Calculated mean nearest-neighbour distance, net spin moment per atom and density for crystals of space group P6/mmm

The mean nearest-neighbour distance, net spin moment per atom and density of 8 crystals of space group P6/mmm are tabulated below. I obtained them from calculations with PBEsol, carried out in the unnamed plane-wave code. Mean atomic masses are taken from the formulas, not from the calculations.

```
crystal     mean nearest-neighbour distance (Å)  mean atomic mass (u)  net moment per atom (μB)  density (g/cm³)
LaTiPb4                                   3.180                   169                       0.3            10.12
RuSn                                      2.707                   110                       0.2             9.46
LaPrZn6Si4                                2.648                    65                       0.2             6.29
PrZn3Si2                                  2.644                    66                       0.4             6.45
FeSn                                      2.620                    87                       0.8             8.47
TiGa2                                     2.600                    62                       0.1             6.79
Mn3Ge2Pb                                  2.503                    86                       0.9             9.08
MnB2                                      1.898                    26                       0.0             5.72
```

In general, a higher mean atomic mass goes with a larger mean nearest-neighbour distance in this set, with some exceptions. One exception is FeSn: its mean atomic mass is higher than that of LaPrZn6Si4 (87 u against 65 u), yet its mean nearest-neighbour distance is smaller (2.620 Å against 2.648 Å). I find the largest mean nearest-neighbour distance for LaTiPb4, 3.180 Å, and the smallest mean nearest-neighbour distance for MnB2, 1.898 Å.